Crystals that contain indium: band gaps

For this table we took 10 crystals that contain indium and ran HSE06 calculations in VASP to get their band gaps. We did not relax the structures in these runs. That had been done beforehand with PBEsol. Mean atomic mass was taken straight from the formula rather than from the calculations.

| crystal | mean atomic mass (u) | band gap (eV) |
|---|---|---|
| Al2In2As3P (Amm2) | 67.42 | 1.7 |
| GaIn2As3 (I-4m2) | 87.35 | 0.6 |
| YSc2InN4 (I-4m2) | 43.71 | 1.8 |
| Al3InSb2As2 (Pmm2) | 73.64 | 1.2 |
| InBSbAs (P3m1) | 80.58 | 0.0 |
| AlGa2InO6 (Cm) | 37.72 | 4.0 |
| In3Sb2P (P3m1) | 103.16 | 0.0 |
| AlInCO (P6_3mc) | 42.45 | 1.3 |
| AlIn5N6 (Cm) | 57.09 | 1.2 |
| Sc2GaIn3Cu6O12 (P-31m) | 44.89 | 2.0 |

When we lined up mean atomic mass against band gap, the crystals with a higher mean atomic mass mostly had a smaller band gap, though not in every case. Take Sc2GaIn3Cu6O12 and AlInCO. Sc2GaIn3Cu6O12 had a higher mean atomic mass (44.89 u vs. 42.45 u) but a larger band gap (2.0 eV vs. 1.3 eV), which went against the trend. The 3 crystals that contain oxygen had a mean band gap of 2.4 eV, compared with 0.9 eV for the others.